Below you will find 13 crystals of space group I4mm. Their volume per atom and maximum atomic spin moment were calculated with PBEsol, and VASP 6.6.1 was the program used.

| crystal | volume per atom (Å³) | max. spin moment of an atom (μB) |
|---|---|---|
| CeCu2SiGe | 16.296 | 0.20 |
| Ti2CrC2N | 9.188 | 1.30 |
| HfRuPb2O6 | 12.971 | 1.35 |
| CoCu3Ag | 12.283 | 1.57 |
| PrBC | 15.057 | 1.57 |
| CoNiCu | 10.700 | 1.63 |
| SrCrInO4 | 12.198 | 2.46 |
| Mn2Fe2Co | 10.913 | 2.47 |
| CaMgMnO4 | 10.681 | 2.49 |
| Fe2NiRu2 | 11.922 | 2.53 |
| LaNdCuO4 | 13.308 | 2.65 |
| SrMnInO4 | 12.216 | 3.03 |
| CaGdCuO4 | 11.701 | 6.78 |

Among these crystals, CeCu2SiGe has the largest volume per atom (16.296 Å³). The smallest value, 9.188 Å³, is found for Ti2CrC2N. In this set of crystals, the volume per atom does not tell us much about the maximum atomic spin moment. The two show no clear connection.